## Lattice parameter a and band gap in a set of crystals of space group Pmn2_1 that contain tellurium

The table below lists the lattice parameter a and band gap of 18 crystals of space group Pmn2_1 that contain tellurium, as calculated with rev-vdW-DF2 in VASP.

```
crystal    a (Å)  band gap (eV)
SnPbTe2    4.551            0.4
NbReTe2S2  3.359            0.0
Re2TeS3    3.288            0.0
WMoTe4     3.498            0.0
MoTeO6     3.779            0.0
Mo2TeS3    3.252            0.3
ReMoTe2S2  3.261            0.0
GeSnTe2    4.315            0.0
Zr2TeS3    3.600            0.0
WTe2       3.503            0.0
TaCrTe4    3.707            0.0
CdSnTeS    4.279            0.0
HgSnTeSe   4.493            0.0
W2TeSe3    3.360            0.8
SnPbTeSe   4.429            0.6
HgZnTe2    4.334            0.8
W2TeS3     3.255            0.4
CdSnTeSe   4.455            0.2
```

Knowing the lattice parameter a of a crystal in this table does not allow a reliable estimate of its band gap. The 6 crystals that contain tin have a mean lattice parameter a of 4.420 Å, while the others have one of 3.516 Å. Although the lattice parameter a is almost equal for ReMoTe2S2 (3.261 Å) and W2TeS3 (3.255 Å), the band gap differs markedly, at 0.0 eV against 0.4 eV.